This table covers 7 crystals that contain vanadium. For each crystal it gives mean nearest-neighbour distance and density of states near the Fermi level, as calculated with r2SCAN in VASP 6.6.1.

```
crystal           mean nearest-neighbour distance (Å)  DOS within 0.2 eV of the Fermi level (states/eV per atom)
TiVSi2Ge2 (F222)                               2.5364                                                       0.32
VMoN2 (P3m1)                                   2.1002                                                       0.40
TiVGe4 (F222)                                  2.5911                                                       0.41
Nb2VCN2 (I4/mmm)                               2.0962                                                       0.48
Ti2VSi3 (Amm2)                                 2.5898                                                       0.55
VMo (CsCl type)                                2.6506                                                       0.69
V3Au (Pm-3n)                                   2.4938                                                       1.63
```

No clear link between the density of states near the Fermi level and the mean nearest-neighbour distance appears in these data. The mean nearest-neighbour distance is largest for VMo (2.6506 Å). It is smallest for Nb2VCN2 (2.0962 Å).